For this report I calculated the lattice parameter a and maximum zone-centre phonon frequency without LO shift of 8 crystals of space group Fm-3m, using PW91 in SIESTA 5.4.2, and the results are gathered in the table below.

| crystal | a (Å) | max. phonon at Γ, no LO shift (cm⁻¹) |
|---|---|---|
| Sr3In | 8.576 | 115 |
| Na3As | 7.180 | 168 |
| Na3Bi | 7.706 | 168 |
| Na3P | 7.008 | 203 |
| Ba2ZrSnO6 | 8.424 | 758 |
| SrTi2PbO6 | 7.899 | 805 |
| WMoO6 | 7.662 | 1022 |
| Cs2AuPtH6 | 8.709 | 1801 |

The lattice parameter a is largest for Cs2AuPtH6, at 8.709 Å, and smallest for Na3P, at 7.008 Å. I could not find a clear connection between the maximum zone-centre phonon frequency without LO shift and the lattice parameter a in these results. If the table is split into the 3 crystals that contain sodium and the remainder, the mean lattice parameter a is 7.298 Å for the first group and 8.254 Å for the second.